# Maximum atomic spin moment, degree of spin polarisation near the Fermi level and density of states near the Fermi level of crystals of space group P-6m2

Calculations with LDA in FLEUR provide the maximum atomic spin moment, degree of spin polarisation near the Fermi level and density of states near the Fermi level of the 12 crystals of space group P-6m2 compiled below. The calculations used structures previously relaxed with PBE. Unlike the other quantities, the mean atomic mass is obtained from the formula rather than from the calculations.

```
crystal,max. spin moment of an atom (μB),mean atomic mass (u),degree of spin polarisation (%),DOS within 0.2 eV of the Fermi level (states/eV per atom)
MgCo4Ge,1.22,55,59,1.7
Mn6InSn,1.40,70,49,1.7
Mn6GaSn,1.30,65,53,1.6
CoNi2Pd,1.79,71,71,1.3
Eu3BiP,6.79,139,96,1.1
FeNi2Pt,2.57,92,58,1.1
Co2PdIrGe2,0.85,94,40,1.0
Co2PdPtGe2,0.94,94,38,1.0
Cr3Fe3Sn2,2.00,70,1,0.9
TiPbN2,0.43,71,18,0.9
BaTiN2,0.45,53,27,0.8
Fe3Mo3Sn2,2.19,87,3,0.7
```

- The 3 crystals that contain iron have a mean density of states near the Fermi level of 0.9 states/eV per atom, the others one of 1.2 states/eV per atom.
- Crystals with a higher degree of spin polarisation near the Fermi level tend to have a higher density of states near the Fermi level.
- Eu3BiP and Mn6InSn depart from this tendency. Eu3BiP has the higher degree of spin polarisation near the Fermi level (96 % against 49 %), yet its density of states near the Fermi level (1.1 states/eV per atom) is lower than that of Mn6InSn (1.7 states/eV per atom).